UPET 0.3.1 was used to calculate the mean nearest-neighbour distance and surface energy of 7 films that contain gallium with PET-OMat-S, and the results were entered in the table.

```
crystal	crystal structure	film	mean nearest-neighbour distance (Å)	surface energy (J/m²)
GaIn3AsN3(11-20)	P3m1	3.6 Å	2.0693	0.4
Sc3GaN4(100)	I4/mmm	9.0 Å	2.1609	1.0
GaFe3(0001)	P6_3/mmc	8.2 Å	2.5160	1.8
Ga3In2As5(100)	C2	18.5 Å	2.5429	0.7
V2Ga5(100)	P4/mbm	4.4 Å	2.5447	1.5
TiGa(110)	P4/mmm	3.9 Å	2.7682	1.3
GaSb(100)	I-4m2	8.3 Å	2.8550	0.3
```

The mean nearest-neighbour distance ranged from 2.0693 Å for GaIn3AsN3(11-20) to 2.8550 Å for GaSb(100). Sorting the crystals by surface energy left their values of mean nearest-neighbour distance without any clear pattern.